# Maximum atomic spin moment and distance to the site's neighbours across point defects in crystals that contain oxygen, calculated values

The table below lists the maximum atomic spin moment and distance to the site's neighbours of 11 point defects in crystals that contain oxygen, which I calculated with LAK in VASP.

| crystal | crystal structure | defect | max. spin moment of an atom (μB) | mean distance to neighbours (Å) |
|---|---|---|---|---|
| BaHf2PbO6 | Pmm2 | 16.7% N | 0.59 | 2.24 |
| MgAl2O4 | R3m | N-doped, cell of 28 atoms | 0.54 | 1.98 |
| Ta2O5 | Cmmm | 20% P | 0.39 | 2.45 |
| Sc2O3 | R-3c | 25% Sn | 0.35 | 2.27 |
| LuBO3 | R-3c | 25% Zn | 0.28 | 1.84 |
| LiTaO3 | R3c | 25% Hf | 0.27 | 2.08 |
| SiO2 | P3_221 | 11.1% Ga | 0.20 | 1.82 |
| Li2ZrTeO6 | R3 | 25% Pb | 0.19 | 2.48 |
| SiSn3O8 | R-3 | Bi-doped, cell of 24 atoms | 0.14 | 2.26 |
| In2CdO4 | spinel | 25% Mg | 0.13 | 2.13 |
| Mg2SiO4 | spinel | 12.5% Ga | 0.09 | 1.87 |

Maximum atomic spin moment and distance to the site's neighbours do not appear to be related in any obvious way here. I find the largest maximum atomic spin moment for BaHf2PbO6 with 16.7% N, 0.59 μB, and the smallest maximum atomic spin moment for Mg2SiO4 with 12.5% Ga, 0.09 μB.